Here are 6 point defects in crystals that contain tungsten, each with its maximum shift of a host atom and gap between filled and empty levels as calculated by r2SCAN. The calculations were run in VASP.

```
crystal   crystal structure                                     defect  max. shift of a host atom (Å)  gap between filled and empty levels (eV)
WSeS                      –         S vacancy, sheet, cell of 35 atoms                            0.1                                     1.314
WTeS                      –  S-on-Te antisite, sheet, cell of 36 atoms                            0.1                                     1.207
Cd2WMoO8                 P2  O vacancy (site 4 of 4), cell of 23 atoms                            0.9                                     1.186
NaLaW2O8                I-4  W vacancy (site 1 of 2), cell of 23 atoms                            1.1                                     0.765
Ba2SrWO6                R-3         W-on-Ba antisite, cell of 30 atoms                            0.8                                     0.623
WO3               ReO3 type          Cu interstitial, cell of 33 atoms                            0.0                                     0.000
```

Among these crystals, no consistent link between the maximum shift of a host atom and the gap between filled and empty levels stands out. Of all the crystals in the table, the W vacancy in NaLaW2O8 has the largest maximum shift of a host atom, at 1.1 Å, and the Cu interstitial in WO3 has the smallest, at 0.0 Å.